## Computed values of work function, mean nearest-neighbour distance, density of states near the Fermi level and surface energy for films with (010) faces that contain antimony

In the table that follows, 7 films with (010) faces that contain antimony are listed together with their work function, mean nearest-neighbour distance, density of states near the Fermi level and surface energy, as calculated with PBEsol in VASP.

```
crystal       crystal structure    film  work function (eV)  mean nearest-neighbour distance (Å)  DOS within 0.2 eV of the Fermi level (states/eV per atom)  surface energy (J/m²)
In2SbAs(010)                 Cm   8.5 Å                 4.4                                2.748                                                      0.434                    0.4
CuAg2Sb(010)             Pmn2_1  10.3 Å                 4.5                                2.738                                                      0.295                    0.5
CaSb2(010)                 Cmcm   8.5 Å                 3.7                                2.978                                                      0.477                    0.6
Al2SbAs(010)                 Cm  13.2 Å                 4.2                                2.624                                                      0.433                    0.6
NiSb2(010)                 Pnnm   9.4 Å                 4.6                                2.479                                                      0.515                    1.0
FeSb2(010)                 Pnnm   9.6 Å                 4.7                                2.525                                                      0.723                    1.2
InPt4Sb(010)               C2/m   4.0 Å                 4.9                                2.543                                                      0.528                    1.5
```

Crystals with a larger mean nearest-neighbour distance tend to have a smaller work function. An exception is provided by InPt4Sb(010) and NiSb2(010). The mean nearest-neighbour distance is larger for InPt4Sb(010), at 2.543 Å compared with 2.479 Å, yet the work function of InPt4Sb(010) is larger, at 4.9 eV compared with 4.6 eV. Of all entries, the mean nearest-neighbour distance of CaSb2(010) is the largest, with 2.978 Å. The mean nearest-neighbour distance of NiSb2(010) is the smallest, with 2.479 Å.